Listed below are static permittivity and density for 6 crystals that contain strontium. None of the values is measured, since all come from PBEsol calculations in the unnamed code.

| crystal | structure | static relative permittivity | density (g/cm³) |
|---|---|---|---|
| Sr2ScBiO6 | R-3 | 52.26 | 6.37 |
| Sr2NbGaO6 | Fm-3m | 40.48 | 5.91 |
| SrMg2O3 | Immm | 16.79 | 4.20 |
| SrO2 | I4/mmm | 14.66 | 4.86 |
| SrF2 | P-62m | 11.65 | 4.86 |
| SrH2 | fluorite | 9.26 | 3.06 |

The data show a tendency for the density and the static permittivity to move together. A crystal with a higher density mostly has a higher static permittivity. The trend does not hold for SrF2 relative to SrMg2O3. The density is higher for SrF2 (4.86 g/cm³) than for SrMg2O3 (4.20 g/cm³). The static permittivity of SrF2 (11.65) is nonetheless lower than that of SrMg2O3 (16.79). Across the table, the density is highest for Sr2ScBiO6 and lowest for SrH2. The two values are 6.37 g/cm³ and 3.06 g/cm³.